For 11 indium-doped crystals, the distance to the site's neighbours and substitution energy were calculated with SevenNet-l3i5 using SevenNet 0.13.0, and the results are given in the table.

| crystal | crystal structure | defect | mean distance to neighbours (Å) | substitution energy (eV) |
|---|---|---|---|---|
| SiC | zinc blende | In-doped, cell of 54 atoms | 2.1515 | 3.453 |
| Si4SnC5 | P3m1 | In-doped, cell of 40 atoms | 2.1541 | 0.372 |
| MoC | P6_3/mmc | In-doped, cell of 32 atoms | 2.3245 | 5.384 |
| GaS | – | In-doped, sheet, cell of 36 atoms | 2.5395 | 0.292 |
| Ge | diamond | In-doped, cell of 32 atoms | 2.6495 | 0.451 |
| RuSi | CsCl type | In-doped, cell of 32 atoms | 2.6600 | 2.242 |
| Ni2AuSn | P4/mmm | In-doped, cell of 32 atoms | 2.7999 | -0.081 |
| Mg2Zn2Hg3Te7 | Cm | In-doped, cell of 28 atoms | 2.8834 | 0.305 |
| Cd3Hg2Te5 | R3m | In-doped, cell of 30 atoms | 2.8859 | 0.289 |
| GaTe | rock salt | In-doped, cell of 54 atoms | 3.0449 | -0.169 |
| BiSbTe3 | – | In-doped, sheet, cell of 20 atoms | 3.0514 | -0.091 |

Crystals with a higher substitution energy tend to have a smaller distance to the site's neighbours. Counter to the trend, In-doped RuSi shows a distance to the site's neighbours of 2.6600 Å, which is larger than the 2.1541 Å found for In-doped Si4SnC5, even though In-doped RuSi has the higher substitution energy (2.242 eV against 0.372 eV). When the table is divided into the 3 crystals that contain carbon and the others, mean distances to the site's neighbours of 2.2100 Å and 2.8143 Å are found, respectively.